## Volume per atom, density of states near the Fermi level and density of crystals that contain tungsten: calculated values

I calculated the volume per atom, density of states near the Fermi level and density of 9 crystals that contain tungsten with rev-vdW-DF2, using VASP 6.6.1, and the values are collected below.

```
crystal     structure  volume per atom (Å³)  DOS within 0.2 eV of the Fermi level (states/eV per atom)  density (g/cm³)
V2WSe4S2         P3m1                  19.8                                                      0.318              6.2
Al3W           I4/mmm                  15.1                                                      0.673              7.3
PtWS4           P-6m2                  18.7                                                      0.513              7.5
WPbSe4           P2/m                  24.6                                                      0.356              8.0
WPF             P-6m2                  15.0                                                      0.914              8.6
WPBr            P-6m2                  18.4                                                      0.892              8.9
PtWSe4           P2/m                  21.6                                                      0.538              8.9
WSe2        CdI2 type                  20.5                                                      0.364              9.2
PtW2Te4Se2       P3m1                  24.6                                                      0.415              9.2
```

- The volume per atom hardly separates PtWS4 (18.7 Å³) from WPBr (18.4 Å³), but the density of states near the Fermi level does, at 0.513 states/eV per atom and 0.892 states/eV per atom.
- Crystals with a larger volume per atom mostly have a lower density of states near the Fermi level.
- Compared with V2WSe4S2, PtW2Te4Se2 has a larger volume per atom (24.6 Å³ against 19.8 Å³) and still a density of states near the Fermi level that is higher (0.415 states/eV per atom against 0.318 states/eV per atom).
- The 5 crystals that contain selenium have a mean volume per atom of 22.2 Å³, the others one of 16.8 Å³.